**Computed values for crystals of space group I4/mmm: densities of states near the Fermi level**

The following data cover 7 crystals of space group I4/mmm. Their densities of states near the Fermi level were calculated with BLYP, using Quantum ESPRESSO. All crystal structures were relaxed beforehand with r2SCAN. Unlike the other values, the mean atomic mass is fixed by the formula and was not calculated.

| crystal | DOS within 0.2 eV of the Fermi level (states/eV per atom) | mean atomic mass (u) |
|---|---|---|
| Al4Co2RhRu | 0.282 | 53.72 |
| Al4Co2AgRu | 0.419 | 54.34 |
| ZrHf4N5 | 0.314 | 87.52 |
| Hf4NbN5 | 0.295 | 87.69 |
| Ta2Cu3 | 0.811 | 110.51 |
| LaOs2Si2 | 0.462 | 115.11 |
| Ta2Ag3 | 0.803 | 137.10 |

Of the crystals listed, Ta2Cu3 has the highest density of states near the Fermi level (0.811 states/eV per atom) and Al4Co2RhRu the lowest density of states near the Fermi level (0.282 states/eV per atom). The mean atomic masses and densities of states near the Fermi level broadly rise together: crystals with a higher mean atomic mass mostly show a higher density of states near the Fermi level. The tendency does not hold for Hf4NbN5 and Al4Co2AgRu. Here the crystal with the higher mean atomic mass, Hf4NbN5 (87.69 u against 54.34 u), has the lower density of states near the Fermi level (0.295 states/eV per atom against 0.419 states/eV per atom).